**Crystals of space group I4mm: maximum zone-centre phonon frequency without LO shift, volume per atom and minimum optical phonon frequency**

This table presents the maximum zone-centre phonon frequency without LO shift, volume per atom and minimum optical phonon frequency of 16 crystals of space group I4mm. The values were computed with PET-OMat-S using UPET.

```
crystal       max. phonon at Γ, no LO shift (cm⁻¹)  volume per atom (Å³)  min. optical phonon at Γ (cm⁻¹)
Fe2CoNi2                                     244.7                  11.2                              158
Ti2V2Si4As3P                                 474.8                  14.9                              120
NbW2Si3Ge3                                   392.7                  14.9                               93
YCdPt                                        194.9                  21.5                               81
ZrVHg                                        227.2                  19.1                               79
Ti2Nb2VN5                                    652.8                  10.1                               53
LaNi2GeSn                                    240.4                  19.3                              −25
Ti3NbMoN5                                    619.6                  10.0                              −36
Hf2Ti2MoN5                                   612.2                  10.7                              −61
TiWSe5                                       295.3                  38.1                              −67
TaVSe5                                       277.4                  38.0                              −75
SrPt2BiP                                     224.2                  22.7                              −83
Mg2SnSe2S                                    256.4                  22.8                              −85
Ti2VMo2N5                                    650.1                   9.7                             −118
HfCrRuN3                                     607.0                  10.3                             −191
YInBN3                                      1107.3                  13.2                             −345
```

The extremes of the volume per atom in this set are TiWSe5, at 38.1 Å³, and Ti2VMo2N5, at 9.7 Å³, the former being the largest and the latter the smallest. A higher maximum zone-centre phonon frequency without LO shift is usually accompanied by a smaller volume per atom in this table. An exception is TiWSe5 compared with ZrVHg. Its maximum zone-centre phonon frequency without LO shift is higher: 295.3 cm⁻¹ versus 227.2 cm⁻¹. Its volume per atom is larger: 38.1 Å³ versus 19.1 Å³. For the 3 crystals that contain selenium, the volume per atom averages 33.0 Å³. The other crystals have a mean value of 14.4 Å³.

In the table of phonon frequencies, a negative value denotes an imaginary frequency, which indicates that the structure is not stable in the form given. Calculations of this kind do not show whether all of these crystals can be made, and some of them exist only on paper.